# Results for films with (100) faces: surface energy, density of states at the Fermi level and work function

We have now completed PBE calculations in VASP for 9 films with (100) faces, and the table below gives the resulting surface energy, density of states at the Fermi level and work function for each of them.

\begin{tabular}{lrrrrr}
\hline
crystal & crystal structure & film & surface energy (J/m²) & DOS at the Fermi level (states/eV per atom) & work function (eV) \\
\hline
Cu5Pt(100) & C2/m & 12.9 Å & 1.286 & 0.361 & 4.87 \\
TiWO4(100) & P-42\_1m & 9.6 Å & 0.802 & 0.368 & 5.03 \\
NiRuGe2(100) & P2\_1 & 14.3 Å & 1.403 & 0.452 & 4.41 \\
NiPtGe2(100) & Pmn2\_1 & 7.3 Å & 1.206 & 0.465 & 4.64 \\
AlNi2As(100) & Pmn2\_1 & 10.6 Å & 1.412 & 0.497 & 4.70 \\
LuZrAu4(100) & C2/m & 13.3 Å & 1.342 & 0.578 & 4.83 \\
Al2GaPtRu2(100) & Cmmm & 6.4 Å & 1.923 & 0.679 & 4.77 \\
Ti2NiSn(100) & Ama2 & 4.6 Å & 1.253 & 1.465 & 4.24 \\
TaMo(100) & Cmmm & 6.5 Å & 3.301 & 1.727 & 3.91 \\
\hline
\end{tabular}

As the work function becomes larger, the density of states at the Fermi level generally becomes lower, though a few crystals may depart from this pattern. Against this trend, LuZrAu4(100) combines a larger work function than NiRuGe2(100) (4.83 eV versus 4.41 eV) with a density of states at the Fermi level that is higher (0.578 states/eV per atom versus 0.452 states/eV per atom). The density of states at the Fermi level ranges from 0.361 states/eV per atom for Cu5Pt(100) up to 1.727 states/eV per atom for TaMo(100).